Calculated minimum direct gaps for crystals of space group R3m

With LDA in GPAW, the minimum direct gaps were calculated for 13 crystals of space group R3m. The results are listed in the table. A separate method, PBEsol, was used earlier to relax the structures. The mean atomic mass was not calculated here. It is given by the chemical formula alone.

| crystal | mean atomic mass (u) | minimum direct gap (eV) |
|---|---|---|
| KBrO3 | 33.40 | 3.46 |
| ZrSiGe4N8 | 37.28 | 1.86 |
| ScInO3 | 41.55 | 2.23 |
| KIO3 | 42.80 | 2.07 |
| CsClO3 | 43.27 | 5.11 |
| RbLiBrCl | 51.94 | 3.88 |
| CdZnS2 | 60.48 | 1.16 |
| AlIn3SbP3 | 73.27 | 0.29 |
| CdPbSeS | 107.66 | 0.77 |
| LaInTeSe | 115.08 | 1.38 |
| Tl3AsSe3 | 132.14 | 0.25 |
| Tl3SbSe3 | 138.83 | 0.78 |
| Tl3BiSe3 | 151.29 | 0.65 |

Of all entries, the minimum direct gap of CsClO3 is largest (5.11 eV). That of Tl3AsSe3 is smallest (0.25 eV). A tendency is seen between minimum direct gap and mean atomic mass. Where the minimum direct gap is larger, the mean atomic mass is mostly lower. RbLiBrCl is an exception. Its minimum direct gap is larger than that of ZrSiGe4N8 (3.88 eV against 1.86 eV). Yet its mean atomic mass, 51.94 u, is higher than that of ZrSiGe4N8, 37.28 u. No steady rise or fall in minimum direct gap is found down the group: Tl3AsSe3 0.25 eV, Tl3SbSe3 0.78 eV, Tl3BiSe3 0.65 eV. Only one element is changed. Of these crystals, 4 contain oxygen. Their mean minimum direct gap is 3.22 eV. For the others, it is 1.22 eV.